The electron affinity, surface energy, band gap and mean nearest-neighbour distance shown here were obtained from r2SCAN calculations in VASP for 13 films with (001) faces.

```
crystal      crystal structure    film  electron affinity (eV)  surface energy (J/m²)  band gap (eV)  mean nearest-neighbour distance (Å)
BaMoS4(001)             I4_1/a   4.1 Å                   4.137                   0.20            2.0                               2.3525
MgSiO3(001)               C2/c   7.4 Å                   2.349                   1.42            3.8                               1.6877
SiGeO4(001)            P-42_1m  11.2 Å                   5.058                   2.76            1.6                               1.7909
AlAs(001)                 Pa-3  13.9 Å                   4.113                   0.65            1.5                               2.3984
AuTeI(001)              P2_1/c  10.7 Å                   4.939                   0.18            1.3                               2.6387
MgF2(001)                 Pa-3   9.9 Å                   2.080                   0.99            6.6                               1.9528
ZrTiO4(001)               P2_1  15.4 Å                   1.369                   2.50            3.0                               1.9769
SiO2(001)                 C2/c  10.3 Å                   4.400                   2.38            2.6                               1.5770
SnSe(001)            rock salt   9.0 Å                   3.738                   0.26            0.4                               2.8977
MgSe(001)            rock salt   8.2 Å                   3.120                   0.42            2.5                               2.6739
YAsO4(001)              I4_1/a   5.6 Å                   3.151                   0.91            4.6                               1.7970
InI(001)                  Cmcm  11.7 Å                   3.430                   0.15            2.1                               3.1902
YWN3(001)                 C2/c   8.7 Å                   3.820                   1.76            1.9                               1.9262
```

Crystals with a larger electron affinity tended to have a smaller band gap. An exception to this was SiO2(001): its electron affinity (4.400 eV) was larger than that of SnSe(001) (3.738 eV), but its band gap (2.6 eV) was larger than that of SnSe(001) (0.4 eV).